### Results for crystals of two elements: degree of spin polarisation near the Fermi level, density of states near the Fermi level and net spin moment per atom

We calculated degree of spin polarisation near the Fermi level, density of states near the Fermi level and net spin moment per atom for 15 crystals of two elements with PBEsol in FLEUR, and the results are collected in the table below. Structural relaxation was done separately and earlier, with r2SCAN. Unlike the other columns, mean atomic mass follows from the chemical formula alone.

| crystal | structure | degree of spin polarisation (%) | DOS within 0.2 eV of the Fermi level (states/eV per atom) | mean atomic mass (u) | net moment per atom (μB) |
|---|---|---|---|---|---|
| CoRu7 | P-6m2 | 3 | 0.9 | 96 | 0.143 |
| VAu | P4/nmm | 12 | 1.1 | 124 | 0.267 |
| CrRh3 | Cu3Au type | 38 | 1.0 | 90 | 0.300 |
| VO2 | rutile | 90 | 0.5 | 28 | 0.332 |
| CoCu3 | P6_3/mmc | 72 | 1.2 | 62 | 0.356 |
| NbCo | WC type | 18 | 1.3 | 76 | 0.403 |
| TaCo | WC type | 20 | 1.4 | 120 | 0.406 |
| InCo2 | P6_3/mmc | 75 | 2.0 | 78 | 0.864 |
| Mn3Si | Cu3Au type | 25 | 1.4 | 48 | 1.389 |
| MnSb | NiAs type | 1 | 0.6 | 88 | 1.679 |
| MnBi | NiAs type | 6 | 0.5 | 132 | 1.815 |
| LaFe5 | P6/mmm | 40 | 1.2 | 70 | 1.860 |
| FeO | rock salt | 98 | 0.6 | 36 | 2.000 |
| MnPt | P4/mmm | 26 | 0.4 | 125 | 2.197 |
| Mn3Pb | Cu3Au type | 42 | 1.4 | 93 | 2.666 |

There is no obvious pattern connecting degree of spin polarisation near the Fermi level with net spin moment per atom in the table. The net spin moment per atom is largest for Mn3Pb, at 2.666 μB, and smallest for CoRu7, at 0.143 μB. Crystals that contain manganese (5 of them) average 1.949 μB in net spin moment per atom, compared with 0.693 μB for the remainder.